## Fermi velocity and lattice parameter c of crystals of the CdI2 type

Values: Fermi velocity and lattice parameter c of 17 crystals of the CdI2 type, obtained from LDA calculations run in Quantum ESPRESSO 7.5.

```
crystal  mean Fermi velocity (×10⁵ m/s)   c (Å)
HfTe2                              5.54  6.4854
ZrTe2                              5.58  6.4822
TiTe2                              4.63  6.3310
TaSe2                              5.99  6.0927
NbSe2                              5.33  6.0489
WS2                                4.50  5.8532
TiSe2                              4.53  5.7969
Ge2O                               9.81  5.7459
Sc2C                               2.08  5.5647
VS2                                3.63  5.5410
Ti2Se                              1.91  5.4660
RuSe2                              3.07  5.1393
Ag2O                               4.04  4.9414
IrSe2                              4.66  4.9208
Ti2N                               2.12  4.7062
Ti2O                               3.54  4.6711
Fe2Ni                              2.55  2.3728
```

Where the lattice parameter c is larger, the Fermi velocity tends to be higher too. Compare TiTe2 and Ge2O: the lattice parameter c is 6.3310 Å against 5.7459 Å, so larger for TiTe2, but the Fermi velocity of TiTe2, 4.63 ×10⁵ m/s, is lower than the 9.81 ×10⁵ m/s of Ge2O. With lattice parameter c 5.7969 Å for TiSe2 and 5.7459 Å for Ge2O, the two are close, yet their Fermi velocities differ clearly: 4.53 ×10⁵ m/s against 9.81 ×10⁵ m/s. At the extremes of Fermi velocity stand Ge2O with 9.81 ×10⁵ m/s and Ti2Se with 1.91 ×10⁵ m/s. In the series TiTe2 4.63 ×10⁵ m/s, ZrTe2 5.58 ×10⁵ m/s, HfTe2 5.54 ×10⁵ m/s, one element moves down its group, but the Fermi velocity does not change in one direction.